For this report, the minimum direct gaps of 14 crystals that contain tellurium were calculated with HSE06 using VASP 6.6.1, and the results are collected in the following table. Before these calculations, the structures of the crystals had been relaxed with a different method, PBEsol. The mean atomic mass is included for comparison, and it is obtained from the chemical formula rather than from the calculations.

\begin{tabular}{lrrr}
\hline
crystal & structure & minimum direct gap (eV) & mean atomic mass (u) \\
\hline
WMoTeO9 & P2/m & 2.1 & 45.95 \\
Mg2TeS & P6\_3mc & 2.4 & 52.07 \\
Li3NbTe3S & R3m & 2.8 & 66.07 \\
Mg3Te2Se & P3m1 & 2.7 & 67.85 \\
CaYScTe2Se2 & P2/m & 1.4 & 83.87 \\
KAgTe & P4/nmm & 1.6 & 91.52 \\
TiRuTe & half-Heusler & 2.0 & 92.18 \\
RuSbTe & P2\_1/c & 1.3 & 116.81 \\
CdTe & P3\_121 & 1.1 & 120.00 \\
GePbTeSe & R3m & 0.8 & 121.60 \\
Cd2HgTe2Se & I-4m2 & 0.8 & 126.60 \\
Pb5TeS4 & I-4m2 & 0.9 & 129.18 \\
CdPbTe2 & P3m1 & 2.1 & 143.70 \\
Pb3Te2Se & P-3m1 & 1.0 & 159.30 \\
\hline
\end{tabular}

Among the 4 crystals that contain lead, the minimum direct gap averages 1.2 eV, whereas the other crystals average 1.8 eV. In most cases, the crystals with a higher mean atomic mass are the ones whose minimum direct gap is smaller, so the two properties tend to change in opposite directions. One exception can be seen when comparing CdPbTe2 with RuSbTe. Although CdPbTe2 has the higher mean atomic mass (143.70 u against 116.81 u), its minimum direct gap of 2.1 eV is larger than that of RuSbTe, which is 1.3 eV.

It should be kept in mind that calculations of this kind do not show whether all of these crystals can actually be made, and some of them exist only on paper.